We calculated the mean nearest-neighbour distance and density of 18 crystals of four elements. The method was PET-OMAD-S, and the runs were done in UPET. Keep in mind that the mean atomic mass is not computed. It is fixed by the formula.

| crystal | mean nearest-neighbour distance (Å) | mean atomic mass (u) | density (g/cm³) |
|---|---|---|---|
| SnPbTeSe (P2/m) | 3.0643 | 133.1 | 7.422 |
| YAl2Ga3N6 (Cm) | 1.9270 | 36.3 | 5.027 |
| AlBSbAs (Pmm2) | 2.2700 | 58.6 | 4.785 |
| Sr2CaBiN (P4/mmm) | 2.7185 | 87.7 | 5.591 |
| Al3InBi3As (Cm) | 2.6358 | 112.2 | 6.073 |
| LaLuRu6Si4 (P6/mmm) | 2.5311 | 86.1 | 8.988 |
| ScAlIn2N4 (P4mm) | 2.1130 | 44.7 | 6.547 |
| ZrHfNbN3 (P-3m1) | 2.2227 | 67.4 | 10.002 |
| MgZn2SeS2 (P3m1) | 2.3743 | 49.7 | 3.876 |
| GeBiAsTe4 (I-4m2) | 2.9288 | 123.8 | 6.966 |
| ScGa2InN4 (R3m) | 2.1793 | 44.4 | 6.925 |
| CuAu2PS4 (I-4) | 2.2117 | 77.1 | 6.737 |
| BaSrPt2As2 (P-3m1) | 2.7671 | 127.5 | 8.716 |
| Ge4SnTe2Se3 (R3m) | 2.7758 | 90.1 | 6.114 |
| La3ScSi4Ge4 (C222) | 2.6166 | 72.0 | 5.664 |
| TaNbW2O8 (Pm) | 1.9822 | 64.1 | 9.407 |
| HfTi2Nb3N6 (Pmm2) | 2.1461 | 53.1 | 8.548 |
| Ba2LaNbS6 (C2/m) | 2.6125 | 69.9 | 4.413 |

SnPbTeSe has the largest mean nearest-neighbour distance here, 3.0643 Å. YAl2Ga3N6 has the smallest, 1.9270 Å. Put the mean atomic mass next to the mean nearest-neighbour distance. Where the mean atomic mass is higher, the mean nearest-neighbour distance is mostly larger as well. Not every pair follows this. For CuAu2PS4, the mean atomic mass is 77.1 u, above the 49.7 u of MgZn2SeS2. But the mean nearest-neighbour distance of CuAu2PS4 is 2.2117 Å, which is smaller than the 2.3743 Å of MgZn2SeS2.